For 15 crystals that contain iron we compute the maximum atomic spin moment and formation energy with PBE+U in VASP 6.6.1. The table gives the values.

| crystal | structure | max. spin moment of an atom (μB) | formation energy (eV/atom) |
|---|---|---|---|
| RbMnFeF6 | C2/c | 4.66 | -2.90 |
| RbFeP3O9 | R3 | 3.77 | -2.58 |
| La3Fe5SnO14 | P321 | 4.23 | -2.47 |
| Ba2CrFeO5 | Cc | 4.16 | -2.42 |
| LiFeBO3 | Cc | 3.74 | -2.34 |
| ZnFeAgF6 | P321 | 4.42 | -2.29 |
| Sr4Fe6TeO16 | Fmm2 | 4.20 | -2.13 |
| Li2Cr3FeO8 | Cc | 4.29 | -2.12 |
| Fe2Hg2OF6 | Fd-3m | 3.84 | -2.02 |
| FeNiAg2F6 | R-3 | 3.77 | -1.95 |
| VZnFe4O8 | Imm2 | 4.28 | -1.79 |
| Fe2Co2Ru2O9 | P-3c1 | 4.22 | -1.43 |
| LiFePd2O4 | P4/nmm | 4.17 | -1.26 |
| Na2Tl2Fe2O7 | P-3m1 | 3.22 | -1.17 |
| Gd2Fe3Si6 | Cmmm | 6.90 | -0.37 |

Gd2Fe3Si6 has the largest maximum atomic spin moment in the table (6.90 μB), and Na2Tl2Fe2O7 has the smallest maximum atomic spin moment (3.22 μB). In this table the maximum atomic spin moment and the formation energy show no clear relation. Close values of the maximum atomic spin moment (4.16 μB for Ba2CrFeO5, 4.17 μB for LiFePd2O4) do not bring close values of the formation energy, which are -2.42 eV/atom and -1.26 eV/atom. The mean maximum atomic spin moment is 4.01 μB among the 11 crystals that contain oxygen and 4.94 μB among the others.